Crystals that contain sodium: calculated band gap and formation energy

For 11 crystals that contain sodium, the band gap and formation energy were obtained from r2SCAN calculations in GPAW 26.7.0 and are collected in the following table. The mean atomic mass in the table is not a result of the calculations but follows directly from the chemical formula.

```
crystal     structure  band gap (eV)  mean atomic mass (u)  formation energy (eV/atom)
Na3BrCl2       I4/mmm          5.523                 36.63                       -2.02
Na3VO4          I-42m          4.330                 22.99                       -2.30
NaLi3H4          Pmmm          3.946                  5.98                       -0.38
Na2Li2TeSe        R3m          2.697                 44.41                       -1.18
NaNbO3         P4/mbm          2.125                 32.78                       -2.75
NaLaTe2          R-3m          1.836                104.27                       -1.66
Na2MgZnAs2      P-4m2          1.077                 47.58                       -0.68
NaAgF2           P3m1          1.069                 42.21                       -2.03
NaAu5          P6/mmm          0.000                167.97                       -0.21
NaSb        rock salt          0.000                 72.38                        0.21
NaAgAs       P6_3/mmc          0.000                 68.59                       -0.20
```

In most cases, the band gap is smaller where the mean atomic mass is higher. This tendency does not hold for Na3BrCl2 and NaLi3H4. Although Na3BrCl2 has the higher mean atomic mass of the two (36.63 u against 5.98 u), its band gap, 5.523 eV, is larger than that of NaLi3H4, 3.946 eV.